**Minimum direct gaps for a set of crystals of space group Cm**

GPAW calculations at the HSE06@PBE level gave the minimum direct gaps of 12 crystals of space group Cm shown in the table. The calculations used crystal structures relaxed with PBEsol. The column of mean atomic mass is derived from the formula of each crystal rather than calculated.

```
crystal	minimum direct gap (eV)	mean atomic mass (u)
YGa2N3	2.4	45
Mg2Be4P3N	1.3	19
Al3BiO6	1.4	39
Ga5Sb2AsP2	1.1	73
B2PN	2.0	17
CsLiMoO4	5.8	43
Si11Ge	1.2	32
MgZnSi2O6	5.6	24
AlB5As2P4	2.2	30
Zn4S3O	1.9	47
Cd3SeS2	1.8	80
Zn4CdO5	2.0	45
```

The values show no clear connection between minimum direct gap and mean atomic mass. The mean minimum direct gap is 3.3 eV for the 5 crystals that contain oxygen and 1.7 eV for all other crystals in the table. The largest minimum direct gap in the table is that of CsLiMoO4, 5.8 eV, and the smallest is that of Ga5Sb2AsP2, 1.1 eV.